For 10 indium-doped crystals, this entry gives substitution energy and density of states near the Fermi level as obtained from PBEsol calculations in Quantum ESPRESSO 7.5.

\begin{tabular}{lrrrr}
\hline
crystal & crystal structure & defect & substitution energy (eV) & DOS within 0.4 eV of the Fermi level (states/eV per atom) \\
\hline
MgCd4O5 & C2/m & In-doped, cell of 30 atoms & -0.9 & 0.04 \\
PdIr2 & I4/mmm & In-doped, −0.8\% biaxial strain in the (001) plane, cell of 27 atoms & -0.1 & 1.14 \\
PtBi2 & P31m & In-doped, cell of 27 atoms & 0.1 & 0.42 \\
Sc3Ta3Al2N2 & Amm2 & In-doped, cell of 30 atoms & 0.1 & 0.54 \\
Si3GeC2 & Pmm2 & In-doped, cell of 24 atoms & 0.2 & 0.12 \\
Cu3Ge & P-6m2 & In-doped, cell of 36 atoms & 0.5 & 0.34 \\
PtBiSb & R3 & In-doped, cell of 24 atoms & 0.5 & 0.36 \\
Al4CuPt3 & R3 & In-doped, cell of 32 atoms & 1.5 & 0.21 \\
WMoN2 & P3m1 & In-doped, cell of 36 atoms & 1.9 & 0.57 \\
MoN & P6\_3mc & In-doped, cell of 32 atoms & 4.2 & 0.45 \\
\hline
\end{tabular}

No clear relation between density of states near the Fermi level and substitution energy appears in this table. Among the 3 crystals that contain nitrogen, the substitution energy averages 2.1 eV. The remaining crystals average 0.3 eV.

Each defect is neutral, and its energy assumes that atoms are exchanged with the pure elements.